## Computed minimum direct gaps for crystals that contain indium

Below are 9 crystals that contain indium with their minimum direct gaps, calculated with r2SCANh using VASP 6.6.1. The crystal structures were relaxed beforehand with PBEsol. The mean atomic mass is not a calculated result. It follows from the formula.

| crystal | minimum direct gap (eV) | mean atomic mass (u) |
|---|---|---|
| InP (zinc blende) | 1.601 | 72.9 |
| Ga2InP3 (R3) | 1.934 | 57.9 |
| AlInCu2Se4 (I-4) | 1.374 | 73.1 |
| GaInAsP (P3m1) | 0.752 | 72.6 |
| InSb (zinc blende) | 0.581 | 118.3 |
| GaInSb2 (R3m) | 0.302 | 107.0 |
| ScZnInO4 (R3m) | 3.203 | 41.3 |
| AlInO3 (R3c) | 3.945 | 38.0 |
| ScInN2 (P-4m2) | 3.005 | 46.9 |

The minimum direct gap mostly goes down as the mean atomic mass goes up. Compare InP and GaInAsP. The mean atomic mass is 72.9 u for InP and 72.6 u for GaInAsP, so InP has the higher mean atomic mass. Still, its minimum direct gap of 1.601 eV is larger than the 0.752 eV of GaInAsP. The mean minimum direct gap is 0.996 eV among the 3 crystals that contain gallium and 2.285 eV among the others.